Values of outward shift of the neighbours, defect formation energy and maximum shift of a host atom in point defects in crystals that contain silicon

Here are 16 point defects in crystals that contain silicon with their outward shift of the neighbours, defect formation energy and maximum shift of a host atom. The values were calculated with PBE, using GPAW 26.7.0.

```
crystal   crystal structure                                                                                          defect  mean outward shift of neighbours (Å)  defect formation energy (eV)  max. shift of a host atom (Å)
Si3GeC4                P3m1                                                                    Ge vacancy, cell of 31 atoms                                  0.15                         5.847                          0.150
Si7Ge3                   C2                                                      Ge vacancy (site 2 of 2), cell of 39 atoms                                 −0.37                         3.536                          0.497
Si7Ge                 P-43m                                                     Si vacancy (next to 4 Si), cell of 31 atoms                                 −0.29                         3.452                          0.449
Si6GeC5                P31m                                                Si-on-C antisite (site 1 of 2), cell of 36 atoms                                  0.27                         3.093                          0.290
SiGe2                  P3m1                                                      Ge vacancy (site 7 of 8), cell of 35 atoms                                 −0.26                         3.060                          0.306
Si                      R-3                                                      Si vacancy (site 2 of 2), cell of 31 atoms                                  0.11                         2.427                          0.706
SiGe15                 P3m1                                                     Ge vacancy (site 3 of 15), cell of 47 atoms                                 −0.32                         2.305                          0.410
Si3Ge                  P3m1  Si vacancy (next to 3 Ge and 1 Si), −1.5% biaxial strain in the (0001) plane, cell of 35 atoms                                 −0.25                         2.272                          0.296
SiAs2                  Pa-3                                                                    Si vacancy, cell of 23 atoms                                 −0.11                         1.584                          0.124
Ti2SiGe                Pmmm                                               Ge-on-Ti antisite (site 2 of 2), cell of 32 atoms                                  0.02                         1.521                          0.203
NbSiC2               P6_3mc                                             C vacancy (next to 3 Nb and 1 Si), cell of 31 atoms                                 −0.12                         0.715                          0.175
SiGe3                  R-3m                     Ge-on-Si antisite, +1% biaxial strain in the (0001) plane, cell of 32 atoms                                  0.04                         0.054                          0.043
SiGe                 Pmc2_1                                     Ge-on-Si antisite (next to 3 Ge and 1 Si), cell of 24 atoms                                  0.04                         0.037                          0.049
Si3Ge4Sn               P3m1                                               Si-on-Ge antisite (site 5 of 8), cell of 48 atoms                                 −0.05                         0.012                          0.050
Si13Ge3                  Pm                                             Ge-on-Si antisite (site 12 of 13), cell of 32 atoms                                  0.04                        −0.035                          0.043
NbSi2C3                P3m1                                                             Si-on-Nb antisite, cell of 24 atoms                                 −0.15                        −0.318                          0.204
```

As a rough guide, the crystals whose defect formation energy is higher are mostly also the ones whose maximum shift of a host atom is larger. Compare the Ge vacancy in Si3GeC4 with the Ge vacancy in SiGe15: the defect formation energy is 5.847 eV for the Ge vacancy in Si3GeC4 and 2.305 eV for the Ge vacancy in SiGe15, so the Ge vacancy in Si3GeC4 has the higher defect formation energy. Even so, its maximum shift of a host atom of 0.150 Å is smaller than the 0.410 Å of the Ge vacancy in SiGe15.

The defect energies are for neutral defects, with atoms exchanged against the pure elements.